Here 9 films with (11-20) faces that contain carbon are listed with mean nearest-neighbour distance and surface energy. These values were calculated in UPET 0.3.1 with PET-OMAD-S.

| crystal | crystal structure | film | mean nearest-neighbour distance (Å) | surface energy (J/m²) |
|---|---|---|---|---|
| CdSiCS(11-20) | P3m1 | 6.7 Å | 2.0133 | 0.6 |
| SnGeSiC(11-20) | R3m | 9.4 Å | 2.0565 | 1.2 |
| Ga4C3(11-20) | R-3m | 5.1 Å | 1.9561 | 1.5 |
| ZrSiC2(11-20) | P6_3mc | 5.0 Å | 1.9152 | 1.6 |
| Al2CS(11-20) | R-3m | 8.0 Å | 2.1076 | 1.8 |
| Al4C3(11-20) | R-3m | 6.7 Å | 1.9511 | 1.9 |
| VSiC2(11-20) | R3m | 9.3 Å | 1.8617 | 2.3 |
| TiWC(11-20) | P3m1 | 4.5 Å | 2.0406 | 3.5 |
| HfTiCN(11-20) | R3m | 4.7 Å | 2.1129 | 3.5 |

In this table the surface energy and the mean nearest-neighbour distance show no clear relation.